Crystals that contain scandium: elastic constant C44, volume per atom and shear modulus

This data set holds 6 crystals that contain scandium with their elastic constant C44, volume per atom and shear modulus, all calculated with PBEsol using GPAW.

| crystal | C44 (GPa) | volume per atom (Å³) | shear modulus (GPa) |
|---|---|---|---|
| Rb2KScF6 (Fm-3m) | 1.0 | 18.223 | 8.18 |
| CsScBr3 (cubic perovskite) | 13.4 | 30.650 | 17.65 |
| CsScCl3 (cubic perovskite) | 17.1 | 25.871 | 22.33 |
| ScIn2N3 (P3m1) | 38.8 | 14.970 | 48.38 |
| La2LuScO6 (P-6m2) | 71.5 | 15.327 | 60.71 |
| ScAlN2 (R-3m) | 146.4 | 9.750 | 163.08 |

At the two ends of the range of volume per atom stood CsScBr3 with 30.650 Å³ and ScAlN2 with 9.750 Å³. A larger volume per atom tended to go with a lower elastic constant C44 in this table. An example that did not follow was CsScBr3 against Rb2KScF6. The volume per atom was 30.650 Å³ for CsScBr3 and 18.223 Å³ for Rb2KScF6, yet the elastic constant C44 of CsScBr3 (13.4 GPa) was higher than that of Rb2KScF6 (1.0 GPa).